For 11 crystals that contain aluminium, the elastic constant C12 and elastic constant C13 shown below come from calculations with PET-OMAD-S, run in UPET.

| crystal | structure | C12 (GPa) | C13 (GPa) |
|---|---|---|---|
| Al2InSbAs2 | P3m1 | 37.8 | 31.9 |
| Al2In6AsP7 | P3m1 | 47.0 | 38.1 |
| Y2AlP3 | P-6m2 | 53.6 | 46.3 |
| Al4SbP2N | P-4m2 | 76.2 | 72.0 |
| Ta2Al5Pt | P4/mmm | 154.9 | 80.5 |
| TiAl3C3 | P6_3/mmc | 130.6 | 81.2 |
| AlGa4InN6 | P3m1 | 116.3 | 89.8 |
| Sc3AlN4 | I4/mmm | 103.7 | 120.2 |
| Al2RhIr | P4/mmm | 148.5 | 150.2 |
| Al2W3Mo3 | R32 | 144.2 | 162.9 |
| AlRh2W | P4/mmm | 118.3 | 175.4 |

As a rule, elastic constant C12 and elastic constant C13 rise together in this table. The tendency has exceptions, among them Ta2Al5Pt and AlRh2W. Although the elastic constant C12 of Ta2Al5Pt is higher, at 154.9 GPa against 118.3 GPa, its elastic constant C13 is lower: 80.5 GPa against 175.4 GPa. AlGa4InN6 and AlRh2W have nearly the same elastic constant C12, 116.3 GPa and 118.3 GPa, but clearly different elastic constants C13: 89.8 GPa and 175.4 GPa.